## Entropy at 298 K, Young's modulus and longitudinal speed of sound for crystals of space group P-43m

Using UPET 0.3.1 with PET-OMAD-S, we calculated the entropy at 298 K, Young's modulus and longitudinal speed of sound of 14 crystals of space group P-43m, and the results are collected in the table.

| crystal | entropy at 298 K (J/(K·mol of atoms)) | Young's modulus (GPa) | longitudinal speed of sound (km/s) |
|---|---|---|---|
| ZnCd3Te4 | 45.53 | 43 | 3.31 |
| Cu4I3Br | 44.52 | 42 | 3.44 |
| Mg3ZnTe4 | 39.77 | 35 | 3.60 |
| K7NaS4 | 39.40 | 25 | 4.30 |
| MgZn3Se4 | 35.76 | 62 | 4.30 |
| YSc3Ni4Bi4 | 35.09 | 141 | 4.36 |
| Ga4As3N | 30.05 | 115 | 5.08 |
| AlIn3P4 | 29.80 | 83 | 5.10 |
| Ga3InP4 | 28.73 | 99 | 5.39 |
| Ga4AsN3 | 21.73 | 173 | 6.12 |
| Al4As3N | 24.31 | 113 | 6.24 |
| Li4Al4Si3Ge | 21.78 | 117 | 7.41 |
| Al4P3N | 19.00 | 133 | 8.16 |
| SiGe3C4 | 13.11 | 355 | 8.53 |

Among all entries, SiGe3C4 shows the highest longitudinal speed of sound (8.53 km/s) and ZnCd3Te4 the lowest (3.31 km/s). Crystals with a higher entropy at 298 K mostly have a lower longitudinal speed of sound, though there are exceptions. Consider Al4As3N and Ga4AsN3. Although the entropy at 298 K of Al4As3N is higher (24.31 J/(K·mol of atoms) against 21.73 J/(K·mol of atoms)), its longitudinal speed of sound is higher: 6.24 km/s against 6.12 km/s. The 3 crystals that contain zinc have a mean longitudinal speed of sound of 3.74 km/s, the others one of 5.83 km/s.